For 15 crystals that contain indium we calculated the mean nearest-neighbour distance, formation energy and density with SCAN, using VASP, and the results are collected in the table below.

| crystal | structure | mean nearest-neighbour distance (Å) | formation energy (eV/atom) | density (g/cm³) |
|---|---|---|---|---|
| Ga3InP4 | P-43m | 2.391 | -0.40 | 4.34 |
| In4BAsP4 | Imm2 | 2.429 | -0.09 | 4.86 |
| InB2PN2 | P3m1 | 1.667 | -0.18 | 4.89 |
| Li2NdIn | Heusler | 3.021 | -0.38 | 5.34 |
| Ga2InSbAs2 | P3m1 | 2.544 | -0.21 | 5.48 |
| YAl3In4N8 | Cm | 1.994 | -0.81 | 5.62 |
| In4BiSbP2 | Pmm2 | 2.662 | -0.16 | 5.78 |
| ScInO3 | Pna2_1 | 2.089 | -2.84 | 5.83 |
| AlInBiAs | R3m | 2.574 | -0.19 | 5.90 |
| Ga3InN4 | P-4m2 | 1.981 | -0.45 | 6.39 |
| AlInO3 | I4/mcm | 1.932 | -2.45 | 6.42 |
| In3BN4 | P3m1 | 1.931 | 0.09 | 6.44 |
| In5BN6 | P31m | 1.910 | -0.14 | 6.90 |
| InBi | zinc blende | 2.914 | -0.09 | 7.05 |
| InAgSn2 | P-6m2 | 2.870 | 0.07 | 7.44 |

Across this set, knowing the mean nearest-neighbour distance of a crystal says little about its formation energy.